Table of band gap and maximum atomic spin moment for a set of films that contain gadolinium

The table below lists the band gap and maximum atomic spin moment of 6 films that contain gadolinium, as calculated with r2SCAN in VASP. All calculations start from structures that had previously been relaxed with PBEsol.

| crystal | crystal structure | film | band gap (eV) | max. spin moment of an atom (μB) |
|---|---|---|---|---|
| Gd2O3(0001) | P-3m1 | 11.7 Å | 4.2 | 6.752 |
| GdCl3(0001) | P6_3/m | 8.1 Å | 4.0 | 6.760 |
| KGdS2(11-20) | R-3m | 4.0 Å | 3.2 | 6.791 |
| Gd10Y5Au3Te12(001) | – | 9 Å, Gd at the surface | 0.0 | 6.913 |
| La2GdP3(001) | – | 8 Å, La at the surface | 0.0 | 6.789 |
| GdP(001) | – | 8 Å, Gd at the surface | 0.0 | 6.792 |

The table shows a tendency for the maximum atomic spin moment to decrease as the band gap increases, though not without exceptions. This does not hold for KGdS2(11-20) and La2GdP3(001). The band gap is 3.2 eV for KGdS2(11-20) and 0.0 eV for La2GdP3(001), while the maximum atomic spin moment is 6.791 μB and 6.789 μB, so the maximum atomic spin moment of KGdS2(11-20) is larger.